Below are 8 films that contain arsenic with their ionisation energy, minimum direct gap and electron affinity, each calculated with PBE using GPAW.

```
crystal              crystal structure                     film  ionisation energy (eV)  minimum direct gap (eV)  electron affinity (eV)
Li3Be5Ag2As5(100)                    –   9 Å, Ag at the surface                    4.47                     0.46                   4.013
GaIn2SbAs2(010)                   Imm2                   19.6 Å                    4.56                     0.23                   4.323
In2BiAs(110)                         –  10 Å, As at the surface                    4.59                     0.18                   4.407
Ga2InSbAs2(11-20)                 P3m1                    6.4 Å                    4.83                     0.60                   4.492
In2SbAs(11-20)                     R3m                    4.5 Å                    4.95                     1.50                   3.703
Al8BiSbAs4P2(11-20)                  –   8 Å, Bi at the surface                    5.01                     1.21                   4.093
MgSnAs2(110)                     I-42d                    6.5 Å                    5.09                     0.61                   4.591
Na3AsSe4(100)                  P-42_1c                    7.4 Å                    5.75                     1.54                   4.210
```

Na3AsSe4(100) has the largest minimum direct gap in the table (1.54 eV), and In2BiAs(110) has the smallest (0.18 eV). Ionisation energy and minimum direct gap mostly rise together here. In2BiAs(110) runs against this: its ionisation energy is higher than that of Li3Be5Ag2As5(100) (4.59 eV against 4.47 eV), but its minimum direct gap is smaller (0.18 eV against 0.46 eV).